# Table of lattice parameter b and mean nearest-neighbour distance for crystals of space group P2/m that contain sulfur

We calculated the lattice parameter b and mean nearest-neighbour distance of 10 crystals of space group P2/m that contain sulfur with optB88-vdW. The calculations were run in CP2K, and the results are collected in the table below. The mean atomic mass is given from the formula of each crystal. No calculation of the structure enters it.

| crystal | b (Å) | mean nearest-neighbour distance (Å) | mean atomic mass (u) |
|---|---|---|---|
| ZrHfS4 | 3.66 | 2.5551 | 66.3 |
| TaNb2ReS8 | 3.33 | 2.4598 | 67.5 |
| ZrSnS4 | 3.69 | 2.5829 | 56.4 |
| GeSeS | 3.57 | 2.5140 | 61.2 |
| TaPtS4 | 3.54 | 2.4509 | 84.0 |
| ZrNbTe2S2 | 3.64 | 2.6357 | 83.9 |
| TaV2ReS8 | 3.26 | 2.3910 | 60.5 |
| ZrMoS4 | 3.43 | 2.4750 | 52.6 |
| ZrHfTi2S8 | 3.55 | 2.4984 | 51.8 |
| TaReW2S8 | 3.26 | 2.4375 | 82.6 |

The mean nearest-neighbour distance and the lattice parameter b tend to go together here. Where the mean nearest-neighbour distance is larger, the lattice parameter b is mostly larger as well. Compare TaNb2ReS8 with TaPtS4: the mean nearest-neighbour distance of TaNb2ReS8 is larger (2.4598 Å against 2.4509 Å), while its lattice parameter b is smaller (3.33 Å against 3.54 Å). This runs against the tendency. The 3 crystals that contain rhenium have a mean lattice parameter b of 3.28 Å. For the others the mean is 3.58 Å.